The table below holds the bulk modulus and mean nearest-neighbour distance for 6 crystals of space group P4/nmm. All values are computed with PET-MAD-S 1.6 in UPET 0.3.1.

| crystal | bulk modulus (GPa) | mean nearest-neighbour distance (Å) |
|---|---|---|
| NaMgBi | 27.3 | 3.0538 |
| NaMgSb | 29.0 | 2.9808 |
| NaMgAs | 37.1 | 2.7695 |
| NaMgP | 41.9 | 2.6926 |
| SrCaO2 | 93.4 | 2.4011 |
| HfTiC2 | 219.8 | 2.1803 |

- I find the highest bulk modulus for HfTiC2 (219.8 GPa) and the lowest bulk modulus for NaMgBi (27.3 GPa).
- The order by mean nearest-neighbour distance is the exact reverse of the order by bulk modulus for every crystal in this table.
- I see a steady fall of the bulk modulus along NaMgP 41.9 GPa, NaMgAs 37.1 GPa, NaMgSb 29.0 GPa, NaMgBi 27.3 GPa, where a single element moves down a group.